### The outward shift of the neighbours and defect formation energy of oxygen vacancies

The table below lists the outward shift of the neighbours and defect formation energy of 19 oxygen vacancies, as calculated with MACE-MPA-0 in MACE.

| crystal | crystal structure | defect | mean outward shift of neighbours (Å) | defect formation energy (eV) |
|---|---|---|---|---|
| Mg4SiGeO8 | P3m1 | O vacancy (site 1 of 4), cell of 27 atoms | -0.240 | 4.482 |
| SiO2 | C2 | O vacancy (site 3 of 5), cell of 23 atoms | -0.226 | 6.144 |
| MgZn5O6 | R3 | O vacancy (site 3 of 4), cell of 23 atoms | -0.171 | 4.793 |
| LaYP2O8 | I-4m2 | O vacancy (site 1 of 2), cell of 35 atoms | -0.128 | 5.138 |
| Zn2Al3InO8 | Cm | O vacancy (site 5 of 8), cell of 27 atoms | -0.095 | 4.850 |
| MgZnO2 | P3m1 | O vacancy (next to 1 Mg and 3 Zn), cell of 35 atoms | -0.073 | 4.686 |
| Mg2ZnCdO4 | P3m1 | O vacancy (next to 3 Cd and 1 Mg), cell of 31 atoms | -0.051 | 2.728 |
| MgGeO3 | C2/m | O vacancy (next to 3 Ge and 1 Mg), cell of 29 atoms | -0.047 | 4.317 |
| LuScSi2O7 | C2 | O vacancy (site 2 of 4), cell of 32 atoms | -0.028 | 6.402 |
| SiGeSn2O8 | Cmm2 | O vacancy (site 3 of 4), cell of 23 atoms | 0.004 | 3.905 |
| In2O3 | R-3c | O vacancy, cell of 39 atoms | 0.021 | 4.219 |
| ZnSb2O6 | P4_2/mnm | O vacancy (site 2 of 2), cell of 35 atoms | 0.118 | 3.300 |
| LiTaO3 | R3c | O vacancy, cell of 39 atoms | 0.129 | 6.297 |
| Hf3NbO8 | Pmm2 | O vacancy (site 6 of 6), cell of 23 atoms | 0.152 | 6.694 |
| Nb2O5 | C2/c | O vacancy (next to 3 Nb), cell of 27 atoms | 0.154 | 4.563 |
| La2LuScO6 | Pm | O vacancy (site 4 of 6), cell of 29 atoms | 0.160 | 5.253 |
| ZrHf3O8 | Pmm2 | O vacancy (site 1 of 6), cell of 47 atoms | 0.230 | 4.253 |
| NbAlO4 | Pbcn | O vacancy (next to 1 Al and 2 Nb), cell of 47 atoms | 0.293 | 3.237 |
| Ba2SrTi3O9 | P4mm | O vacancy (site 6 of 6), cell of 29 atoms | 0.356 | 4.910 |

Of the crystals in the table, the O vacancy in Hf3NbO8 had the highest defect formation energy, at 6.694 eV, and the O vacancy in Mg2ZnCdO4 the lowest, at 2.728 eV. Across these crystals, the outward shift of the neighbours varied without any evident pattern with respect to the defect formation energy. Although their defect formation energy was almost identical, 4.317 eV for the O vacancy in MgGeO3 and 4.253 eV for the O vacancy in ZrHf3O8, the two differed clearly in outward shift of the neighbours, with -0.047 Å against 0.230 Å.

The defects carried no charge, and their energies were taken relative to the pure elements with which atoms were exchanged.